We calculated the maximum atomic spin moment and gap between filled and empty levels of 6 calcium-doped crystals with HSE06, using the unnamed plane-wave code. The results are summarized in the table. The structures used here come from an earlier relaxation with r2SCAN.

\begin{tabular}{lrrrr}
\hline
crystal & crystal structure & defect & max. spin moment of an atom (μB) & gap between filled and empty levels (eV) \\
\hline
YTaO4 & C2/c & Ca-doped, cell of 24 atoms & 0.28 & 0.196 \\
ScTaO4 & P2/c & Ca-doped, cell of 24 atoms & 0.33 & 0.467 \\
LaY3O6 & P3m1 & Ca-doped, cell of 40 atoms & 0.42 & 0.541 \\
ZrO2 & P2\_1/c & Ca-doped, cell of 24 atoms & 0.69 & 1.671 \\
Sr2NiTeO6 & I4/m & Ca-doped, cell of 50 atoms & 1.73 & 3.709 \\
La2MgMnO6 & R-3 & Ca-doped, cell of 40 atoms & 2.72 & 3.712 \\
\hline
\end{tabular}

Every crystal holds the same place whether the table is ordered by maximum atomic spin moment or by gap between filled and empty levels.